Point defects in crystals that contain aluminium and their calculated change in volume per atom and distance to the site's neighbours

For this numerical experiment the change in volume per atom and distance to the site's neighbours of 16 point defects in crystals that contain aluminium were calculated with PET-OMAD-S+D3(BJ), using UPET 0.3.1, and the results are collected in the following table.

| crystal | crystal structure | defect | change in volume (%) | mean distance to neighbours (Å) |
|---|---|---|---|---|
| GaAlP2 | P3m1 | 5.56% Se | 0.63 | 2.4859 |
| ScAlIn2N4 | Pm | 12.5% O | 0.09 | 2.1282 |
| AlBAs2 | R3m | C-doped, cell of 28 atoms | −4.74 | 1.5663 |
| Al5In2Sb6As | Cm | Ga-doped, cell of 28 atoms | −0.16 | 2.6191 |
| Al5GaSb6 | P3m1 | Zn-doped, cell of 36 atoms | −0.28 | 2.5862 |
| AlP | zinc blende | Zn-doped, cell of 32 atoms | −0.19 | 2.3290 |
| Al4AsP3 | R3m | Te-doped, cell of 32 atoms | 1.32 | 2.6156 |
| Al3BAs4 | Amm2 | Ge-doped, cell of 32 atoms | 2.68 | 2.5074 |
| AlGa2SbAs2 | P3m1 | 25% Zn | −1.03 | 2.5418 |
| Ba3AlAs3 | Cmce | K-doped, cell of 28 atoms | −0.22 | 3.3855 |
| Sc7AlN8 | C2/m | O-doped, cell of 32 atoms | −0.20 | 2.2322 |
| Al3Ga2InAs3P3 | Cm | Si-doped, cell of 36 atoms | 0.67 | 2.4048 |
| Al2AsP | Cm | 16.7% Cd | 2.78 | 2.5449 |
| Al2Te3 | R3 | 25% Mg | −0.97 | 2.8100 |
| Al2GaN3 | P3m1 | B-doped, cell of 48 atoms | −2.40 | 1.6567 |
| AlBPN | R3m | O-doped, cell of 28 atoms | 0.22 | 1.7022 |

Across this table, the distance to the site's neighbours and the change in volume per atom show no clear relation to each other. The distance to the site's neighbours of K-doped Ba3AlAs3, 3.3855 Å, is the largest in the set, whereas that of C-doped AlBAs2, 1.5663 Å, is the smallest.